The table below lists the volume per atom, band gap and formation energy of 9 crystals of space group P-3m1, all calculated with LDA in CP2K.

```
crystal    volume per atom (Å³)  band gap (eV)  formation energy (eV/atom)
GaInTe2                  31.835           0.00                     -0.3034
AlIn2P3                  18.553           0.00                     -0.1367
GePb2Se3                 24.947           0.00                     -0.3990
Al2SnPbO6                11.643           0.00                     -2.1719
In2SeS                   26.752           0.45                     -0.5577
Ga2InBiO6                12.269           0.83                     -1.7594
Al2SeS                   22.364           1.08                     -0.8450
Ga2SeS                   22.203           1.13                     -0.6579
BSbN2                    13.723           1.44                      0.3284
```

The series Al2SeS 1.08 eV, Ga2SeS 1.13 eV, In2SeS 0.45 eV changes a single element down a group, but the band gap does not move in one direction along it. We see no consistent pattern between the volume per atom and the band gap among these entries. Averaged over the 3 entries that contain sulfur, the band gap comes to 0.89 eV, against 0.38 eV for the remaining crystals.